The table below lists the minimum optical phonon frequency and mean nearest-neighbour distance of 9 crystals of three elements. I calculated all values with PET-OMAD-S in UPET 0.3.1.

| crystal | min. optical phonon at Γ (cm⁻¹) | mean nearest-neighbour distance (Å) |
|---|---|---|
| CaClF (half-Heusler) | 122.1 | 2.65 |
| Si3SnC4 (Cm) | 106.1 | 1.80 |
| In2AuSb2 (P-1) | 32.3 | 2.87 |
| LiGaSi (half-Heusler) | 272.7 | 2.53 |
| Si2Ge3Sn3 (P3m1) | 29.6 | 2.50 |
| TaNbAs2 (Pm) | 21.5 | 2.51 |
| Sc5InN6 (Cm) | 127.6 | 2.13 |
| Hf5Pt3Si8 (Pm) | 37.1 | 2.52 |
| WBiAs (Pmn2_1) | 54.8 | 2.62 |

The minimum optical phonon frequency is highest for LiGaSi, with 272.7 cm⁻¹, and lowest for TaNbAs2, with 21.5 cm⁻¹. Sorting the crystals by minimum optical phonon frequency does not bring their mean nearest-neighbour distance into any recognisable order.